Comparing maximum shift of a host atom, outward shift of the neighbours and defect formation energy among point defects in crystals that contain zirconium

Below, 11 point defects in crystals that contain zirconium are compared by their maximum shift of a host atom, outward shift of the neighbours and defect formation energy, each calculated with MACE-MPA-0 as implemented in MACE.

```
crystal	crystal structure	defect	max. shift of a host atom (Å)	mean outward shift of neighbours (Å)	defect formation energy (eV)
Zr2HfTiO8	I-42m	O vacancy (3-fold site), cell of 23 atoms	0.25	0.12	5.266
ZrHf3O8	P-4m2	O vacancy (site 3 of 4), cell of 47 atoms	0.24	0.16	4.618
ZrTa5C6	P-3m1	Ta vacancy (site 1 of 3), cell of 35 atoms	0.07	0.07	4.064
ZrGeTe4	Cmc2_1	Ge-on-Zr antisite, cell of 36 atoms	0.24	0.07	3.269
ZrCuSiAs	P4/nmm	Si vacancy, cell of 31 atoms	0.04	0.02	2.220
Zr2Ti3	Cm	Ti vacancy (site 4 of 6), cell of 29 atoms	0.13	0.01	1.909
Zr3C2	R-3c	C vacancy, cell of 29 atoms	0.08	0.06	1.846
ZrW2	cubic Laves	W-on-Zr antisite, cell of 24 atoms	0.04	-0.03	1.375
Ba2ZrTiO6	Fm-3m	Ti-on-Zr antisite, cell of 40 atoms	0.18	-0.08	0.694
Zr3ZnCu2	Fd-3m	Cu-on-Zr antisite, cell of 24 atoms	0.11	-0.06	0.377
ZrHf3	Pmm2	Hf-on-Zr antisite, cell of 32 atoms	0.02	-0.01	0.002
```

Broadly, crystals with a larger outward shift of the neighbours also tend to have a higher defect formation energy. Still, there are departures from the trend, such as the Hf-on-Zr antisite in ZrHf3 and the Ti-on-Zr antisite in Ba2ZrTiO6. Here the Hf-on-Zr antisite in ZrHf3 has the larger outward shift of the neighbours, at -0.01 Å against -0.08 Å, while its defect formation energy is lower, at 0.002 eV against 0.694 eV.

Of the crystals in the table, 3 contain oxygen. Their mean defect formation energy is 3.526 eV, against 1.883 eV for the others. Among these crystals, the O vacancy in Zr2HfTiO8 has the highest defect formation energy at 5.266 eV, while the Hf-on-Zr antisite in ZrHf3 has the lowest at 0.002 eV.